### Calculated volume per atom and density for crystals of two elements

The table lists the volume per atom and density of 17 crystals of two elements, calculated with r2SCAN in VASP. The mean atomic mass needs no calculation, since it follows from each formula.

| crystal | structure | mean atomic mass (u) | volume per atom (Å³) | density (g/cm³) |
|---|---|---|---|---|
| ZnF2 | rutile | 34.46 | 11.5 | 4.96 |
| TiCo | CsCl type | 53.40 | 13.3 | 6.65 |
| PbS | R3m | 119.63 | 26.7 | 7.44 |
| Sc2Si | R-3m | 39.33 | 23.4 | 2.79 |
| Cs3Hg | Cu3Au type | 149.83 | 72.3 | 3.44 |
| AlAs | zinc blende | 50.95 | 22.9 | 3.70 |
| PtSe | WC type | 137.03 | 18.8 | 12.10 |
| CaCl2 | fluorite | 36.99 | 25.1 | 2.45 |
| Be3C | I4/mmm | 9.76 | 7.0 | 2.33 |
| MgI2 | CdI2 type | 92.70 | 36.1 | 4.26 |
| BiTe | P6_3/mmc | 168.29 | 41.7 | 6.71 |
| AgI | rock salt | 117.39 | 28.7 | 6.79 |
| TlBr3 | Cu3Au type | 111.02 | 30.4 | 6.06 |
| PtSb2 | Pa-3 | 146.20 | 22.9 | 10.59 |
| WS2 | P6_3/mmc | 82.65 | 19.0 | 7.23 |
| PtBi | NiAs type | 202.03 | 23.1 | 14.55 |
| La2H3 | P-3m1 | 56.17 | 16.4 | 5.69 |

In general, the density increases with the mean atomic mass, though not in every case. Cs3Hg and WS2 go against this. Cs3Hg has the higher mean atomic mass (149.83 u against 82.65 u), yet its density, 3.44 g/cm³, is lower than that of WS2, 7.23 g/cm³. The lower density of Cs3Hg comes from the room its atoms take up. Each occupies 72.3 Å³ on average, against 19.0 Å³ in WS2. This more than offsets the heavier atoms of Cs3Hg, because density is mean atomic mass over volume per atom. PtBi has the highest density in the table (14.55 g/cm³), and Be3C has the lowest density (2.33 g/cm³). The 3 crystals that contain platinum have a mean density of 12.41 g/cm³, the others one of 5.04 g/cm³.